**Computed Debye temperature and bulk modulus for crystals that contain nickel**

For 13 crystals that contain nickel, the Debye temperature and bulk modulus were calculated with MACE-MPA-0. The calculations were performed with MACE, and the results are collected in the table. Mean atomic masses were obtained from the chemical formulas rather than from the calculations.

```
crystal               elastic Debye temperature (K)  bulk modulus (GPa)  mean atomic mass (u)
Li2ZrNiO4 (C2/m)                              508.1                91.5                  28.5
FeCo2Ni4Cu (Pmm2)                             485.8               191.9                  59.0
FeNi2 (Cmcm)                                  479.8               192.5                  57.7
HfTi3Ni4Si4 (P-43m)                           466.0               149.1                  55.8
Fe3Co2Ni (P2/m)                               455.4               191.5                  57.3
CoNiCu (P3m1)                                 444.7               172.2                  60.4
FeNi2Pt (Cmmm)                                375.2               207.9                  92.1
MnFeNiPt (P4mm)                               374.2               178.1                  91.1
Al8CoNiCu4Pt2 (Fmm2)                          306.7               148.7                  61.1
NiCu2Pd3Sn2 (Pmmm)                            289.4               127.8                  92.8
NiPdGe2 (P4mm)                                233.1               106.6                  77.6
SrNiWAs2 (I-4m2)                              214.9                73.8                  96.0
InNiSn2 (P-6m2)                               180.6                55.9                 102.7
```

The mean atomic masses and Debye temperatures in the table are broadly anticorrelated: crystals with a higher mean atomic mass mostly show a lower Debye temperature. One deviation from the trend is found when FeCo2Ni4Cu is compared with HfTi3Ni4Si4: with a higher mean atomic mass (59.0 u against 55.8 u), FeCo2Ni4Cu nevertheless has a Debye temperature that is higher (485.8 K against 466.0 K). Another deviation is observed for FeNi2Pt and Al8CoNiCu4Pt2. The higher mean atomic mass is obtained for FeNi2Pt (92.1 u, against 61.1 u for Al8CoNiCu4Pt2), but the Debye temperature of FeNi2Pt, 375.2 K, is higher than the value of 306.7 K obtained for Al8CoNiCu4Pt2.